Crystals that contain rubidium, calculated effective hole mass, density and effective electron mass

Below are the effective hole mass, density and effective electron mass of 9 crystals that contain rubidium. The values come from r2SCAN calculations done in VASP, not from measurement.

```
crystal      structure  hole mass (mₑ)  density (g/cm³)  electron mass (mₑ)
CsRb6Na5O12       Pmm2            4.44              3.5               2.055
RbO               Immm            2.72              3.8               0.677
Rb2LiInCl6        R-3m            1.57              3.2               0.809
RbICl2            R-3m            1.35              3.5               1.055
RbLiS           P4/nmm            1.15              2.9               0.355
RbAuSe            Cmcm            0.83              6.1               0.408
Rb2Cu2TeSe        P4mm            0.71              5.1               0.164
Rb3AuGe4          Pmmn            0.63              4.7               0.582
CsRbAgAsCl6      F-43m            0.39              3.7               0.349
```

The effective electron mass and the effective hole mass broadly follow each other in this table: where one is larger, the other is mostly larger. An example that does not fit is RbICl2, whose effective electron mass (1.055 mₑ) is larger than that of RbO (0.677 mₑ), although its effective hole mass (1.35 mₑ) is smaller than that of RbO (2.72 mₑ).

These results say nothing about whether every crystal listed can actually be made. Some of them exist only on paper.